We start from a table of 12 crystals that contain molybdenum. The columns give the Young's modulus and elastic constant C44, which were obtained from PET-OMAD-S calculations run in UPET.

```
crystal            Young's modulus (GPa)  C44 (GPa)
Li2MoO4 (spinel)                   112.0         58
AlMoN2 (P4/mmm)                    270.9         49
Ti2Al5Mo (P4/mmm)                  170.2         91
Ta2VMoC2 (P3m1)                    267.2         67
MoGeO4 (I-4m2)                     120.9         35
Mo6SbTe8 (R-3)                      52.4         27
Mo6SbSe8 (R-3)                      88.7         41
TiV4Mo (F-43m)                     112.5         36
TiMoN2 (P6_3/mmc)                  485.2        199
TaMo2B6 (P6/mmm)                   423.0        176
PtMo6Si (Pm-3)                     341.6        111
GaMoAs (I4mm)                      294.4        122
```

Now compare elastic constant C44 with Young's modulus. On the whole, the crystals with a higher elastic constant C44 are also the ones whose Young's modulus is higher. Compare Li2MoO4 and MoGeO4. Li2MoO4 has the higher elastic constant C44, 58 GPa against 35 GPa. But its Young's modulus, 112.0 GPa, is lower than the 120.9 GPa of MoGeO4. Reading down the Young's modulus column, TiMoN2 has the highest value at 485.2 GPa, and Mo6SbTe8 has the lowest at 52.4 GPa.